# Calculated volume per atom, minimum optical phonon frequency, maximum zone-centre phonon frequency without LO shift and Fermi velocity for crystals that contain chromium

The data cover 6 crystals that contain chromium. For each one the table gives the volume per atom, minimum optical phonon frequency, maximum zone-centre phonon frequency without LO shift and Fermi velocity. We calculated them with PBEsol, using GPAW 26.7.0.

\begin{tabular}{lrrrrr}
\hline
crystal & structure & volume per atom (Å³) & min. optical phonon at Γ (cm⁻¹) & max. phonon at Γ, no LO shift (cm⁻¹) & mean Fermi velocity (×10⁵ m/s) \\
\hline
LiCrRu2 & Heusler & 11.993 & 114 & 525.09 & 3.5 \\
TiCrC2 & R-3m & 8.970 & 181 & 737.89 & 2.9 \\
CrAlMo & I4mm & 13.791 & 206 & 363.41 & 2.8 \\
TiCrSi2 & Imm2 & 13.173 & 166 & 473.12 & 3.3 \\
Cr3Si & Fm-3m & 11.278 & 191 & 389.67 & 2.9 \\
Cr2C & CdI2 type & 9.554 & 270 & 716.20 & 3.8 \\
\hline
\end{tabular}

CrAlMo has the largest volume per atom in the table, 13.791 Å³. TiCrC2 has the smallest volume per atom, 8.970 Å³. The table shows a trend. Where the volume per atom is larger, the maximum zone-centre phonon frequency without LO shift is mostly lower. One exception is LiCrRu2. It has a larger volume per atom than Cr3Si (11.993 Å³ against 11.278 Å³), but its maximum zone-centre phonon frequency without LO shift is higher (525.09 cm⁻¹ against 389.67 cm⁻¹).